Point defects in crystals that contain silver: distance to the site's neighbours and change in volume per atom

For 9 point defects in crystals that contain silver, we calculate the distance to the site's neighbours and change in volume per atom with HSEsol, running the calculations in the unnamed code, and collect the results in the table below.

| crystal | crystal structure | defect | mean distance to neighbours (Å) | change in volume (%) |
|---|---|---|---|---|
| Ga2Ag2TeS3 | C2 | Pb-doped, cell of 32 atoms | 2.716 | 2.85 |
| In2Ag | I4/mcm | Cd-doped, cell of 24 atoms | 2.967 | 1.31 |
| Ag3Au | I4/mmm | In-doped, cell of 32 atoms | 2.907 | 0.74 |
| BaAg2Ge2 | I4/mmm | 10% Ga | 2.640 | 0.19 |
| Al7AgPt5Ru2 | Cm | Ge-doped, cell of 45 atoms | 2.822 | 0.00 |
| Mg2AlAgS4 | I-42m | Fe-doped, cell of 64 atoms | 2.358 | −0.36 |
| Ag2HgSiS4 | I-42m | Ga-doped, cell of 32 atoms | 2.463 | −0.49 |
| Ca2In8Ag | P4/mmm | Ge-doped, cell of 44 atoms | 3.242 | −0.52 |
| Ag | fcc | Ru-doped, cell of 27 atoms | 2.839 | −1.03 |

We find no obvious pattern linking the distance to the site's neighbours to the change in volume per atom across the table. The largest distance to the site's neighbours belongs to Ge-doped Ca2In8Ag (3.242 Å) and the smallest to Fe-doped Mg2AlAgS4 (2.358 Å).